Table: degree of spin polarisation near the Fermi level and net spin moment per atom of crystals that contain barium

Entries: 11 crystals that contain barium. Columns: degree of spin polarisation near the Fermi level and net spin moment per atom, as calculated with PBEsol in Quantum ESPRESSO.

<table>
<tr><th>crystal</th><th>degree of spin polarisation (%)</th><th>net moment per atom (μB)</th></tr>
<tr><td>Ba2FePbO6 (Fm-3m)</td><td>28.39</td><td>0.352</td></tr>
<tr><td>BaFe2PbO6 (P4/mmm)</td><td>11.98</td><td>0.717</td></tr>
<tr><td>BaSrCr2O6 (Fm-3m)</td><td>92.25</td><td>0.398</td></tr>
<tr><td>Ba2Ni2S2OF2 (I4/mmm)</td><td>20.96</td><td>0.051</td></tr>
<tr><td>BaTi3O6 (R32)</td><td>88.32</td><td>0.199</td></tr>
<tr><td>BaHfFeO4 (I4mm)</td><td>64.13</td><td>0.346</td></tr>
<tr><td>Ba2CoMoO6 (Fm-3m)</td><td>99.94</td><td>0.300</td></tr>
<tr><td>Ba2CuWO6 (Fm-3m)</td><td>82.87</td><td>0.100</td></tr>
<tr><td>BaFeO3 (P6_3/mmc)</td><td>99.99</td><td>0.400</td></tr>
<tr><td>BaZrFe2O6 (P4/mmm)</td><td>62.65</td><td>0.511</td></tr>
<tr><td>Ba2ZrMoO6 (Fm-3m)</td><td>22.15</td><td>0.056</td></tr>
</table>

This table shows no consistent relation between the degree of spin polarisation near the Fermi level and the net spin moment per atom.

Calculations like these leave open whether each crystal can be made. A few have never existed outside of paper.